Computed Young's modulus and phonon-limited resistivity at 300 K for a set of crystals of two elements

For each of 12 crystals of two elements, the Young's modulus and phonon-limited resistivity at 300 K given in the table were obtained from r2SCAN calculations carried out with the unnamed plane-wave code.

| crystal | Young's modulus (GPa) | resistivity from phonons at 300 K (μΩ cm) |
|---|---|---|
| TaRh3 (Cu3Au type) | 413.5 | 8.41 |
| InP (rock salt) | 108.5 | 51.21 |
| NiSi2 (fluorite) | 159.8 | 11.58 |
| Mo2N (P-31m) | 334.0 | 56.28 |
| NbSi2 (I4/mmm) | 334.6 | 11.88 |
| NiW3 (Cu3Au type) | 225.8 | 15.06 |
| InPt3 (Cu3Au type) | 191.3 | 21.43 |
| SnP (rock salt) | 103.8 | 9.10 |
| LaTe (rock salt) | 61.3 | 30.30 |
| TiW2 (I4/mmm) | 133.2 | 14.87 |
| TaW (Cmmm) | 193.8 | 7.57 |
| WC (WC type) | 715.3 | 12.82 |

Among the crystals in the table, Mo2N has the highest phonon-limited resistivity at 300 K, at 56.28 μΩ cm, and TaW has the lowest phonon-limited resistivity at 300 K, at 7.57 μΩ cm. Taken across the table, phonon-limited resistivity at 300 K and Young's modulus vary without any evident pattern between them.